Gap between filled and empty levels and maximum atomic spin moment for a set of point defects in crystals that contain oxygen

The table lists gap between filled and empty levels and maximum atomic spin moment for 11 point defects in crystals that contain oxygen. All values were calculated with HSE06 in the unnamed plane-wave code. Before these calculations, all structures had been relaxed with PBE.

| crystal | crystal structure | defect | gap between filled and empty levels (eV) | max. spin moment of an atom (μB) |
|---|---|---|---|---|
| FeAgMo2O8 | P2 | Cu interstitial, cell of 25 atoms | 0.930 | 3.92 |
| ScInO3 | R3c | Ce-doped, cell of 40 atoms | 1.047 | 0.91 |
| ScGaIn2O6 | R3 | Sc vacancy, cell of 39 atoms | 1.302 | 0.63 |
| ScAlMgO4 | R3m | Zn-doped, cell of 28 atoms | 0.333 | 0.33 |
| Li2MgMn3O8 | R-3m | V-doped, cell of 28 atoms | 2.094 | 2.71 |
| TaNb2BiO10 | Amm2 | Sn-doped, cell of 28 atoms | 0.632 | 0.23 |
| ScInCdO4 | R3m | Cd vacancy, cell of 27 atoms | 0.861 | 0.61 |
| AlGaIn2O6 | P-6m2 | Zn-doped, cell of 30 atoms | 0.000 | 0.12 |
| SnO2 | P3_121 | 11.1% Ga | 0.589 | 0.32 |
| LiSiNO | Pca2_1 | Mn-doped, cell of 32 atoms | 1.656 | 3.67 |
| NbFeO4 | I-4m2 | Mn-doped, cell of 48 atoms | 2.577 | 4.01 |

In most cases, the crystal with the larger gap between filled and empty levels also has the larger maximum atomic spin moment. The tendency does not hold for the Sc vacancy in ScGaIn2O6 and the Cu interstitial in FeAgMo2O8. Here the Sc vacancy in ScGaIn2O6 has the larger gap between filled and empty levels, 1.302 eV against 0.930 eV, but a smaller maximum atomic spin moment, 0.63 μB against 3.92 μB. Sn-doped TaNb2BiO10 and Zn-doped ScAlMgO4 also break the trend. The gap between filled and empty levels is larger for Sn-doped TaNb2BiO10: 0.632 eV against 0.333 eV. The maximum atomic spin moment of Sn-doped TaNb2BiO10 is nevertheless smaller than that of Zn-doped ScAlMgO4, at 0.23 μB against 0.33 μB.